This exercise uses 15 point defects in crystals that contain tin. Their change in volume per atom, substitution energy and distance to the site's neighbours come from calculations with PBEsol in Quantum ESPRESSO 7.5.

| crystal | crystal structure | defect | change in volume (%) | substitution energy (eV) | mean distance to neighbours (Å) |
|---|---|---|---|---|---|
| Nb6SnPb | Pm-3 | In-doped, cell of 32 atoms | 0.0 | 0.90 | 2.950 |
| SnSe | rock salt | Sb-doped, cell of 32 atoms | -0.2 | 0.78 | 2.939 |
| SiSn7 | P-43m | Sb-doped, cell of 32 atoms | 2.3 | -0.14 | 2.896 |
| TiSn3S8 | R-3m | Te-doped, cell of 24 atoms | 2.8 | 0.70 | 2.889 |
| MgRuSn4 | I4/mcm | Pt-doped, cell of 24 atoms | 2.0 | 0.23 | 2.884 |
| SnP | rock salt | Ge-doped, cell of 32 atoms | 0.4 | 0.43 | 2.790 |
| Zr2AuIrSn2 | R3m | Ru-doped, cell of 24 atoms | 0.0 | 1.38 | 2.702 |
| SrAlSnH | P3m1 | Si-doped, cell of 36 atoms | -1.6 | 0.18 | 2.488 |
| Cu2ZnSnS4 | I-42m | Ag-doped, cell of 32 atoms | 0.8 | 1.41 | 2.454 |
| TiSnS4 | I-4 | Al-doped, cell of 30 atoms | -1.6 | 1.69 | 2.256 |
| GeSn3O8 | Pmmm | Bi-doped, cell of 24 atoms | 3.5 | 2.87 | 2.173 |
| GeSn | zinc blende | B-doped, cell of 32 atoms | -4.6 | 1.17 | 2.145 |
| HfSnO4 | Cmmm | In-doped, −0.8% biaxial strain in the (010) plane, cell of 24 atoms | 0.5 | 8.00 | 2.130 |
| SnO2 | P4_2/mnm | N-doped, cell of 24 atoms | 1.1 | 4.52 | 2.109 |
| HfSi2SnO8 | I-4m2 | Al-doped, cell of 36 atoms | 1.1 | 2.58 | 1.747 |

There is a trend. A larger distance to the site's neighbours tends to go with a lower substitution energy. Compare In-doped Nb6SnPb and Si-doped SrAlSnH. The distance to the site's neighbours is larger for In-doped Nb6SnPb, 2.950 Å against 2.488 Å. Still, the substitution energy of In-doped Nb6SnPb is higher, 0.90 eV against 0.18 eV. Likewise, Sb-doped SnSe does not follow the trend when set beside Pt-doped MgRuSn4. It has a larger distance to the site's neighbours (2.939 Å against 2.884 Å). Yet its substitution energy is higher (0.78 eV against 0.23 eV). The energies below are for neutral defects, with atoms exchanged with the pure elements.